The table below lists the gap between filled and empty levels and maximum atomic spin moment of 11 point defects in crystals that contain hafnium. All values were calculated with PBE in VASP 6.6.1.

```json
[
  {"crystal": "Ba3HfTi2O9", "crystal structure": "Pmm2", "defect": "Hf-on-Ba antisite (site 2 of 2), cell of 30 atoms", "gap between filled and empty levels (eV)": 0.000, "max. spin moment of an atom (μB)": 0.4},
  {"crystal": "LaHf2AgO6", "crystal structure": "Pmn2_1", "defect": "N-doped, cell of 40 atoms", "gap between filled and empty levels (eV)": 0.439, "max. spin moment of an atom (μB)": 0.3},
  {"crystal": "HfTiO4", "crystal structure": "Pmma", "defect": "6.25% N", "gap between filled and empty levels (eV)": 0.312, "max. spin moment of an atom (μB)": 0.5},
  {"crystal": "HfGeO4", "crystal structure": "Cmmm", "defect": "3.12% N", "gap between filled and empty levels (eV)": 0.667, "max. spin moment of an atom (μB)": 0.5},
  {"crystal": "ZrHfO4", "crystal structure": "I-4m2", "defect": "Bi-doped, cell of 30 atoms", "gap between filled and empty levels (eV)": 0.214, "max. spin moment of an atom (μB)": 0.2},
  {"crystal": "ZrHf2TiO8", "crystal structure": "P-42m", "defect": "N-doped, cell of 24 atoms", "gap between filled and empty levels (eV)": 0.000, "max. spin moment of an atom (μB)": 0.3},
  {"crystal": "ZrHf3O8", "crystal structure": "P-4m2", "defect": "Ta-doped, cell of 48 atoms", "gap between filled and empty levels (eV)": 0.000, "max. spin moment of an atom (μB)": 0.7},
  {"crystal": "Zr3HfO8", "crystal structure": "I-42m", "defect": "Cu interstitial, cell of 25 atoms", "gap between filled and empty levels (eV)": 0.165, "max. spin moment of an atom (μB)": 0.1},
  {"crystal": "HfZn2SnO6", "crystal structure": "R3", "defect": "12.5% Ag", "gap between filled and empty levels (eV)": 0.000, "max. spin moment of an atom (μB)": 0.4},
  {"crystal": "La2Hf2O7", "crystal structure": "Fd-3m", "defect": "N-doped, cell of 44 atoms", "gap between filled and empty levels (eV)": 0.000, "max. spin moment of an atom (μB)": 0.4},
  {"crystal": "HfSn3O8", "crystal structure": "C2/m", "defect": "4.17% N", "gap between filled and empty levels (eV)": 1.063, "max. spin moment of an atom (μB)": 0.6}
]
```

If we compare gap between filled and empty levels and maximum atomic spin moment, no consistent pattern emerges in this set.